### Results for crystals that contain sulfur: band gap and effective electron mass

My calculations with optB86b-vdW in VASP gave the band gap and effective electron mass of the 7 crystals that contain sulfur shown in the table. For the geometry of each crystal I used structures relaxed earlier with PBE.

<table>
<tr><th>crystal</th><th>band gap (eV)</th><th>electron mass (mₑ)</th></tr>
<tr><td>Li2TaNbS6 (R3)</td><td>0.838</td><td>0.547</td></tr>
<tr><td>MgPb2SeS2 (Imm2)</td><td>0.738</td><td>0.235</td></tr>
<tr><td>Ba2SI2 (Ibam)</td><td>2.638</td><td>0.599</td></tr>
<tr><td>Au2PbS3 (Cc)</td><td>0.336</td><td>0.354</td></tr>
<tr><td>SnS2O6 (Pa-3)</td><td>2.056</td><td>0.357</td></tr>
<tr><td>Zn8Te3Se2S3 (Pm)</td><td>0.793</td><td>0.101</td></tr>
<tr><td>Mg2ZrTiS6 (R3)</td><td>1.067</td><td>1.391</td></tr>
</table>

The effective electron mass ranges from 0.101 mₑ for Zn8Te3Se2S3 to 1.391 mₑ for Mg2ZrTiS6. When I compared the band gap with the effective electron mass, a larger band gap was most of the time linked to a larger effective electron mass. I noticed at least one case that does not fit. With 0.793 eV, the band gap of Zn8Te3Se2S3 is larger than the 0.336 eV of Au2PbS3, but the effective electron mass of Zn8Te3Se2S3 is smaller, at 0.101 mₑ against 0.354 mₑ.